The maximum gap near the Fermi level and maximum atomic spin moment of 12 point defects in crystals that contain hydrogen were computed with HSE06@PBE in GPAW. The table collects the results. The crystal structures had been relaxed beforehand with r2SCAN.

| crystal | crystal structure | defect | max. gap near the Fermi level (eV) | max. spin moment of an atom (μB) |
|---|---|---|---|---|
| CsKHCl | P4mm | H vacancy, cell of 31 atoms | 2.5 | 0.01 |
| NaH | rock salt | H vacancy, cell of 53 atoms | 2.8 | 0.02 |
| CsCaH3 | cubic perovskite | H vacancy, cell of 39 atoms | 3.0 | 0.03 |
| SrHBr | P4/nmm | H vacancy, cell of 23 atoms | 3.1 | 0.04 |
| CaH2 | Pnma | H interstitial, cell of 25 atoms | 2.2 | 0.05 |
| CaH2CClO3 | C2/m | La-doped, cell of 32 atoms | 3.8 | 0.09 |
| NaH2N | Fddd | N interstitial, cell of 33 atoms | 2.7 | 0.18 |
| NaHF2 | R-3m | Pb-doped, cell of 32 atoms | 5.5 | 0.20 |
| LiH2N | I-4 | 12.5% C | 3.2 | 0.26 |
| LiHS | Pmc2_1 | Sb-doped, cell of 24 atoms | 2.0 | 0.29 |
| Zn2PHO5 | P-1 | 12.5% Sb | 2.3 | 0.32 |
| ZnH8Br2N4 | C2/m | N-on-Br antisite, cell of 30 atoms | 3.2 | 0.64 |

At 5.5 eV, the maximum gap near the Fermi level of Pb-doped NaHF2 is the largest in the set. The maximum gap near the Fermi level of Sb-doped LiHS is the smallest, at 2.0 eV. We find no clear link between the maximum atomic spin moment and the maximum gap near the Fermi level here. Crystals that contain sodium (3 of them) have a mean maximum gap near the Fermi level of 3.7 eV, compared with 2.8 eV for the others.